Comparison of effective electron mass and band gap across crystals that contain antimony

This table collects the effective electron mass and band gap of 9 crystals that contain antimony. The values come from PBE calculations carried out in VASP.

```
crystal             electron mass (mₑ)  band gap (eV)
Bi2Sb2Te5Se (Pm)                  0.12           0.45
Ga5SbAsP3 (P1)                    0.05           0.80
Cs2AgSbCl6 (Fm-3m)                0.35           1.38
Cs2LiSbBr6 (Amm2)                 0.14           0.57
Al12SbAsP10 (Amm2)                0.31           0.91
TaSbP4O10 (Pc)                    2.09           1.64
Al3InSb2As2 (Cmm2)                0.06           0.43
Al3InSbAsP2 (Pmm2)                0.15           0.74
RbSb2S4 (P-1)                     0.78           1.35
```

- The band gap and the effective electron mass broadly increase together across the table.
- The trend does not hold for Ga5SbAsP3 against Bi2Sb2Te5Se. Although Ga5SbAsP3 has a larger band gap, 0.80 eV compared with 0.45 eV, its effective electron mass of 0.05 mₑ is smaller than the 0.12 mₑ of Bi2Sb2Te5Se.
- Of all entries, TaSbP4O10 has the largest effective electron mass, at 2.09 mₑ. Ga5SbAsP3 has the smallest, at 0.05 mₑ.